A table of distance to the site's neighbours and change in volume per atom for point defects in crystals that contain molybdenum

Let me start with what is in the table: 8 point defects in crystals that contain molybdenum and their distance to the site's neighbours and change in volume per atom, each value from a the chgnet package calculation with CHGNet 0.3.0+D3(BJ).

| crystal | crystal structure | defect | mean distance to neighbours (Å) | change in volume (%) |
|---|---|---|---|---|
| WMoSe4 | P-6m2 | N-doped, cell of 24 atoms | 2.0662 | -2.130 |
| MoS2 | P6_3/mmc | 12.5% Cu | 2.4129 | -0.454 |
| WMo3S8 | Cm | 12.5% Cl | 2.4880 | 2.009 |
| WMoS4 | P-6m2 | 25% Cl | 2.4901 | 1.065 |
| WMoSeS3 | P3m1 | 16.7% Cl | 2.5048 | 0.861 |
| Mo2Se3S | P3m1 | As-doped, cell of 24 atoms | 2.5145 | -0.384 |
| WMoSe3S | P3m1 | Nb-doped, cell of 24 atoms | 2.5616 | 0.780 |
| W3MoSe8 | Pmm2 | 6.25% Br | 2.6101 | 0.586 |

If we look down the change in volume per atom column, WMo3S8 with 12.5% Cl has the largest change in volume per atom, 2.009 %, while N-doped WMoSe4 has the smallest change in volume per atom, -2.130 %. Knowing the distance to the site's neighbours of one of these crystals wouldn't let us guess its change in volume per atom with any confidence.